## Minimum direct gap, electron affinity, surface energy and ionisation energy calculated for films with (11-20) faces that contain nitrogen

For 9 films with (11-20) faces that contain nitrogen, the minimum direct gap, electron affinity, surface energy and ionisation energy were calculated with PBEsol, using the unnamed code. The results are given in the table below.

| crystal | crystal structure | film | minimum direct gap (eV) | electron affinity (eV) | surface energy (J/m²) | ionisation energy (eV) |
|---|---|---|---|---|---|---|
| Mg3N2(11-20) | R-3c | 8.1 Å | 0.438 | 2.547 | 1.6 | 2.98 |
| AlGaAsN(11-20) | P3m1 | 8.8 Å | 0.466 | 4.150 | 0.0 | 4.61 |
| MgGeN2(11-20) | P3m1 | 12.8 Å | 0.685 | 4.027 | 1.1 | 4.71 |
| Sc2AlInN4(11-20) | R-3m | 6.3 Å | 0.708 | 3.492 | 2.2 | 4.20 |
| Y2GaInN4(11-20) | R-3m | 8.4 Å | 0.797 | 3.045 | 1.9 | 3.84 |
| InBSbN(11-20) | R3m | 3.6 Å | 1.346 | 3.481 | 0.5 | 4.83 |
| ZrZnN2(11-20) | P3m1 | 4.9 Å | 1.758 | 2.547 | 1.7 | 4.24 |
| ScAlGaN3(11-20) | P3m1 | 8.1 Å | 1.847 | 2.748 | 1.7 | 4.59 |
| CdCN2(11-20) | R-3m | 15.9 Å | 2.242 | 2.756 | 0.5 | 4.93 |

The surface energy and the ionisation energy mostly move in opposite directions. A crystal with a higher surface energy usually has a lower ionisation energy. One exception: Sc2AlInN4(11-20) has a higher surface energy than Mg3N2(11-20) (2.2 J/m² against 1.6 J/m²), while the ionisation energy of Sc2AlInN4(11-20) is higher (4.20 eV against 2.98 eV). At the upper end of the surface energy values is Sc2AlInN4(11-20), with 2.2 J/m². At the lower end is AlGaAsN(11-20), with 0.0 J/m².